### Results for crystals that contain selenium: mean nearest-neighbour distance, formation energy and density of states near the Fermi level

For 12 crystals that contain selenium, the table lists mean nearest-neighbour distance, formation energy and density of states near the Fermi level. These are calculated values, obtained with PBE+D3(BJ) in VASP. Unlike the other values, the mean atomic mass does not depend on the calculations, only on the formula.

```
crystal       structure  mean nearest-neighbour distance (Å)  formation energy (eV/atom)  DOS within 0.2 eV of the Fermi level (states/eV per atom)  mean atomic mass (u)
Re2SeS3              Cm                                 2.41                       −0.40                                                        0.3                 91.26
TiMo2SeS5          P3m1                                 2.42                       −1.03                                                        0.2                 53.23
Sc2CuSeS3         P-6m2                                 2.43                       −1.32                                                        0.3                 46.94
Ge2SeS3            P3m1                                 2.45                       −0.28                                                        0.1                 53.40
GaAsSe2S2          P2/m                                 2.49                       −0.19                                                        0.5                 61.12
TaNbSe2S2            Cm                                 2.50                       −1.00                                                        0.7                 82.65
ZrPtTeSe3            Cm                                 2.59                       −0.71                                                        0.3                108.47
Al2In2Te3Se3         Pm                                 2.60                       −0.44                                                        0.1                 90.33
Nb2Te2SeS          P3m1                                 2.62                       −0.71                                                        1.1                 92.01
ZrHfTe3Se3           Pm                                 2.73                       −0.83                                                        0.2                111.18
SnSe2          P6_3/mmc                                 2.81                       −0.17                                                        0.4                 92.22
MoSnTe2Se2        P-6m2                                 2.90                       −0.28                                                        0.3                104.63
```

On the whole, crystals with a larger mean nearest-neighbour distance also have a higher mean atomic mass, though not without exceptions. The trend breaks down for Ge2SeS3 and Re2SeS3. Although Ge2SeS3 has the larger mean nearest-neighbour distance of the two (2.45 Å and 2.41 Å), its mean atomic mass is lower than that of Re2SeS3 (53.40 u and 91.26 u).

Re2SeS3 and TiMo2SeS5 have almost the same mean nearest-neighbour distance (2.41 Å and 2.42 Å), but their mean atomic mass differs clearly (91.26 u against 53.23 u). MoSnTe2Se2 has the largest mean nearest-neighbour distance in the table, at 2.90 Å, and Re2SeS3 the smallest, at 2.41 Å.

Whether all of these crystals can be made is not something calculations like these can settle. Some of them exist only on paper.